Values of band gap, electron affinity, ionisation energy and mean nearest-neighbour distance for films that contain sulfur

Calculations with LDA in VASP gave band gap, electron affinity, ionisation energy and mean nearest-neighbour distance for 11 films that contain sulfur. The table collects the results.

```
crystal,crystal structure,film,band gap (eV),electron affinity (eV),ionisation energy (eV),mean nearest-neighbour distance (Å)
VTl2CS(11-20),P-6m2,3.4 Å,0.183,3.6,3.8,2.27
K2PtS2(010),Immm,13.7 Å,0.554,3.7,4.2,2.61
Pb5SeS4(110),I4/mmm,11.8 Å,0.862,3.7,4.6,2.77
CdHgTeS(11-20),P3m1,6.5 Å,1.314,4.4,5.7,2.53
Ag3AuS2(0001),R32,11.0 Å,0.725,5.1,5.9,2.30
HfSnS3(010),Pnma,5.5 Å,1.476,4.4,5.9,2.44
MgZn2S3(010),Cc,5.7 Å,2.543,3.5,6.0,2.26
Au4S3O3(100),C2,17.1 Å,0.227,5.8,6.0,2.09
MgZn4S5(11-20),R3m,5.7 Å,2.384,3.8,6.1,2.26
Zn4SeS3(11-20),P3m1,7.6 Å,2.525,3.7,6.2,2.26
ZnS(11-20),R3m,5.6 Å,2.656,3.7,6.3,2.24
```

The mean nearest-neighbour distance ranges from 2.09 Å for Au4S3O3(100) to 2.77 Å for Pb5SeS4(110). In most pairs of crystals, the one with the larger mean nearest-neighbour distance has the lower ionisation energy. The tendency fails for CdHgTeS(11-20) and VTl2CS(11-20). The mean nearest-neighbour distance is 2.53 Å for CdHgTeS(11-20) and 2.27 Å for VTl2CS(11-20). The ionisation energy is 5.7 eV for CdHgTeS(11-20) and 3.8 eV for VTl2CS(11-20), so that of CdHgTeS(11-20) is higher. The crystals VTl2CS(11-20) and Zn4SeS3(11-20) have nearly the same mean nearest-neighbour distance, 2.27 Å and 2.26 Å. Their ionisation energy differs clearly, with 3.8 eV for VTl2CS(11-20) and 6.2 eV for Zn4SeS3(11-20).